We calculated distance to the site's neighbours and change in volume per atom for 9 point defects in crystals that contain tantalum with MACE-MPA-0 in MACE, and the results are collected in the table below.

| crystal | crystal structure | defect | mean distance to neighbours (Å) | change in volume (%) |
|---|---|---|---|---|
| Ta2O5 | Cmmm | 10% H | 1.972 | −0.3 |
| Ta3NbN4O4 | Cm | 12.5% C | 1.991 | 0.5 |
| BaSrTa2O6 | P4/mmm | 8.33% N | 2.008 | 0.1 |
| TaNbC2 | P-6m2 | V-doped, cell of 36 atoms | 2.099 | −0.7 |
| Ta3VO10 | Pm | 5% F | 2.114 | 1.4 |
| Ta3Nb3C2N4 | Cm | 16.7% Si | 2.386 | 2.6 |
| Y2TaNbO8 | C2 | 6.25% P | 2.407 | 9.8 |
| TaNbP2 | Cm | 8.33% Ge | 2.575 | 1.3 |
| TaSi2 | P6_222 | In-doped, cell of 27 atoms | 2.904 | 2.0 |

Of all the crystals listed, In-doped TaSi2 has the largest distance to the site's neighbours (2.904 Å) and Ta2O5 with 10% H the smallest (1.972 Å). In most cases a larger change in volume per atom goes along with a larger distance to the site's neighbours. Ta3NbN4O4 with 12.5% C goes against this: its change in volume per atom is larger than that of V-doped TaNbC2 (0.5 % against −0.7 %), yet its distance to the site's neighbours is smaller (1.991 Å against 2.099 Å). For distance to the site's neighbours, the mean is 2.098 Å across the 5 crystals that contain oxygen and 2.491 Å across the others.